Using GPAW 26.7.0 with MS2, we calculated the ionisation energy, band gap and electron affinity of 14 single layers. Here are the numbers. We took structures that had already been relaxed with PBE+D3(BJ).

```
crystal,ionisation energy (eV),band gap (eV),electron affinity (eV)
CdI2,6.5,2.8,3.732
GaS,6.5,2.7,3.762
Al2SeS,6.4,2.4,3.953
InS,6.6,2.2,4.390
PtS2,6.6,2.1,4.488
InSe,6.2,2.0,4.217
SnS2,7.0,2.0,5.064
GaSBr,6.6,1.8,4.835
MoS2,6.1,1.8,4.325
HfS2,6.6,1.5,5.164
Bi2Te2Se,5.5,1.0,4.484
HfSe2,5.7,0.7,5.044
ZrSe2,5.8,0.6,5.173
CuAgF4,7.2,0.2,7.051
```

- The largest band gap in the table belongs to CdI2 (2.8 eV), and the smallest to CuAgF4 (0.2 eV).
- Broadly speaking, the crystals whose electron affinity is larger are the ones whose band gap is smaller.
- For SnS2 against Bi2Te2Se it works the other way: the larger electron affinity belongs to SnS2 (5.064 eV against 4.484 eV), but the band gap of SnS2 is larger (2.0 eV against 1.0 eV).
- Likewise, PtS2 has a larger electron affinity than MoS2 (4.488 eV vs. 4.325 eV) but a band gap that is larger (2.1 eV vs. 1.8 eV).
- With electron affinities of 4.488 eV and 4.484 eV, PtS2 and Bi2Te2Se are almost level, but the band gap separates them clearly: 2.1 eV against 1.0 eV.
- The mean band gap is 2.1 eV for the group of 8 crystals that contain sulfur, against 1.2 eV outside that group.